**On the band gaps of crystals that contain indium**

For 16 crystals that contain indium we list here the band gaps, which were obtained from calculations with PW91, carried out in GPAW 26.7.0. The geometries on which these values rest were obtained earlier by relaxation with r2SCAN. The mean atomic mass is listed alongside the calculated values, although it follows simply from the composition given by the formula.

| crystal | structure | band gap (eV) | mean atomic mass (u) |
|---|---|---|---|
| InCuAu2Sb | P3m1 | 0.00 | 138.81 |
| AlGa3In2Sb3As3 | Cm | 0.00 | 87.99 |
| Y2ScInN4 | Cm | 0.99 | 49.20 |
| InAgSi2O6 | I-42m | 0.29 | 37.49 |
| Mg2In2CdSiO8 | Cm | 1.46 | 39.05 |
| InSb | wurtzite | 0.00 | 118.29 |
| InAgSe2 | I-42d | 0.00 | 95.16 |
| YInN2 | P-3m1 | 0.77 | 57.94 |
| In3AsP2 | Imm2 | 0.21 | 80.22 |
| Hf2InAgO6 | I-42m | 1.01 | 67.57 |
| GaIn2Sb2As | Imm2 | 0.00 | 102.97 |
| Y3In4N7 | C2/m | 1.17 | 58.86 |
| GaInAg2Se4 | I-4 | 0.15 | 89.52 |
| InCuAu2Sn | P3m1 | 0.00 | 138.20 |
| InCuAu2Bi | P3m1 | 0.00 | 156.26 |
| YInN2 | R-3m | 1.55 | 57.94 |

A tendency can be seen between the two properties, in that a larger band gap usually comes with a lower mean atomic mass. A departure from this tendency is seen for Y3In4N7 and InAgSi2O6. Of the two, Y3In4N7 has the larger band gap, 1.17 eV compared with 0.29 eV, whereas its mean atomic mass, 58.86 u, is higher than the 37.49 u of InAgSi2O6. Among the 4 crystals that contain yttrium, the band gap is 1.12 eV on average, while the remaining crystals give a mean of 0.26 eV.

With PW91, the calculated band gaps usually fall below the measured values.